Using VASP 6.6.1 at the PBE+D3(BJ) level, I obtained the band gap and volume per atom for 10 crystals of space group P4/nmm that contain fluorine, as tabulated below.

| crystal | band gap (eV) | volume per atom (Å³) |
|---|---|---|
| In2BiF | 0.00 | 25.485 |
| BaBiS2F | 0.89 | 24.373 |
| SrBiS2F | 0.86 | 22.575 |
| AsIF4 | 0.00 | 21.146 |
| PIF4 | 1.94 | 20.388 |
| SbIF4 | 0.00 | 19.691 |
| BaPbF4 | 4.15 | 17.805 |
| BaSnF4 | 3.53 | 17.585 |
| SrPbF4 | 4.19 | 16.630 |
| CaPbF4 | 4.21 | 15.806 |

Averaged over the 3 crystals that contain lead, the band gap is 4.18 eV. The remaining crystals average 1.03 eV. I observe a tendency for the band gap to decrease as the volume per atom increases, with some exceptions. Compare BaBiS2F and SbIF4. The volume per atom of BaBiS2F is larger (24.373 Å³ against 19.691 Å³), but its band gap is larger (0.89 eV against 0.00 eV), contrary to the tendency.

Band gaps calculated with PBE+D3(BJ) are usually smaller than measured ones.